Table of maximum shift of a host atom, defect formation energy, maximum gap near the Fermi level and outward shift of the neighbours for point defects in crystals that contain selenium

Table lists 8 point defects in crystals that contain selenium with maximum shift of a host atom, defect formation energy, maximum gap near the Fermi level and outward shift of the neighbours, calculated with rev-vdW-DF2 in VASP.

```
crystal,crystal structure,defect,max. shift of a host atom (Å),defect formation energy (eV),max. gap near the Fermi level (eV),mean outward shift of neighbours (Å)
W2TeSe3,P3m1,"Se-on-Te antisite, cell of 24 atoms",0.03,-0.907,0.9,-0.03
AlPSe4,I222,"Se-on-P antisite, cell of 36 atoms",0.37,1.941,0.9,0.23
Mo2Se3S,Imm2,"Mo vacancy (next to 2 S and 4 Se), cell of 23 atoms",0.16,5.555,0.3,-0.06
Al2SeS,P-6m2,"Se-on-S antisite, cell of 32 atoms",0.04,0.524,1.2,0.04
W3MoSe8,P-6m2,"Se vacancy (site 1 of 4), cell of 35 atoms",0.10,3.053,0.7,-0.09
WMoTe2Se2,P3m1,"W-on-Mo antisite, cell of 24 atoms",0.01,0.496,0.5,0.00
PdPtSe2S2,P2_1/c,"Se-on-S antisite, cell of 24 atoms",0.07,0.210,0.3,0.05
WMoSe2S2,P-6m2,"Se-on-W antisite, cell of 24 atoms",0.13,5.612,0.4,0.09
```

In most rows a larger maximum shift of a host atom goes with a higher defect formation energy. The Se-on-P antisite in AlPSe4 vs the Se-on-W antisite in WMoSe2S2: the maximum shift of a host atom of the Se-on-P antisite in AlPSe4 is larger (0.37 Å vs 0.13 Å), its defect formation energy lower (1.941 eV vs 5.612 eV). Contrary to the trend. The largest maximum shift of a host atom belongs to the Se-on-P antisite in AlPSe4 (0.37 Å) and the smallest to the W-on-Mo antisite in WMoTe2Se2 (0.01 Å). The defects considered carry no charge, and their energies assume atoms exchanged with the pure elements.